# Calculated elastic constant C33, shear modulus and basal-plane Drude plasma energy of crystals that contain palladium

Values of elastic constant C33, shear modulus and basal-plane Drude plasma energy are given for 9 crystals that contain palladium. All were obtained from PBE calculations performed with VASP.

| crystal | C33 (GPa) | shear modulus (GPa) | basal-plane Drude plasma energy (eV) |
|---|---|---|---|
| MnPd (P4/mmm) | 164 | 50.76 | 5.38 |
| NiPd (P-3m1) | 268 | 50.27 | 5.76 |
| ZnPd (P4/mmm) | 161 | 50.60 | 6.04 |
| AuPd (P4/mmm) | 184 | 39.93 | 6.43 |
| FePd (P4/mmm) | 252 | 75.97 | 6.47 |
| Fe2PdPt (P4/mmm) | 275 | 85.48 | 6.51 |
| CoNiPd (P3m1) | 332 | 81.24 | 6.56 |
| PdPt (P4/mmm) | 259 | 58.39 | 7.51 |
| PdIr (P4/mmm) | 338 | 114.60 | 7.51 |

Where the shear modulus is higher, the basal-plane Drude plasma energy is mostly higher too. Although MnPd has a higher shear modulus than AuPd (50.76 GPa and 39.93 GPa), its basal-plane Drude plasma energy of 5.38 eV is lower than the 6.43 eV of AuPd. In addition, Fe2PdPt has a higher shear modulus than PdPt (85.48 GPa and 58.39 GPa, respectively) but a lower basal-plane Drude plasma energy (6.51 eV and 7.51 eV, respectively), which constitutes a further exception.